For 18 crystals that contain tungsten, I calculated the Poisson's ratio, density and longitudinal speed of sound with PET-OMAD-S, using UPET. The values are collected below.

| crystal | structure | Poisson's ratio | density (g/cm³) | longitudinal speed of sound (km/s) |
|---|---|---|---|---|
| VW | Fd-3m | 0.372 | 13.54 | 4.8 |
| WMoN2 | Pmm2 | 0.346 | 12.78 | 6.2 |
| TiTaRuW | F-43m | 0.340 | 13.93 | 4.9 |
| Ta2PtW | Ama2 | 0.337 | 18.74 | 4.4 |
| TaRuWMo | F-43m | 0.333 | 15.11 | 5.2 |
| WMo | P4/nmm | 0.329 | 14.97 | 5.3 |
| ZrWSi2 | Pmmm | 0.322 | 8.72 | 5.4 |
| Ti2AlW | P4_2/mmc | 0.314 | 8.16 | 5.3 |
| CrW2O9 | P-3m1 | 0.299 | 6.01 | 7.8 |
| TiAl2W5 | P-4m2 | 0.288 | 13.92 | 5.1 |
| Ta3VW2C6 | P-6 | 0.287 | 12.81 | 6.0 |
| WMo2Sn6 | C222 | 0.285 | 10.52 | 4.7 |
| Hf3Ti2WN6 | C2/m | 0.281 | 11.85 | 6.3 |
| HfNbWC3 | P3m1 | 0.265 | 12.25 | 6.4 |
| Ta2WMoN4 | P3m1 | 0.230 | 14.09 | 6.7 |
| W2Si3Ge | Amm2 | 0.192 | 10.55 | 6.3 |
| WMoSi4 | Cmme | 0.189 | 8.14 | 7.2 |
| VWSi4 | C2/m | 0.188 | 7.41 | 7.3 |

As a rule, though not without exceptions, a higher Poisson's ratio goes together with a lower longitudinal speed of sound in this table. One departure from the trend: WMoN2 has a higher Poisson's ratio than WMo2Sn6 (0.346 versus 0.285), while its longitudinal speed of sound is higher (6.2 km/s versus 4.7 km/s).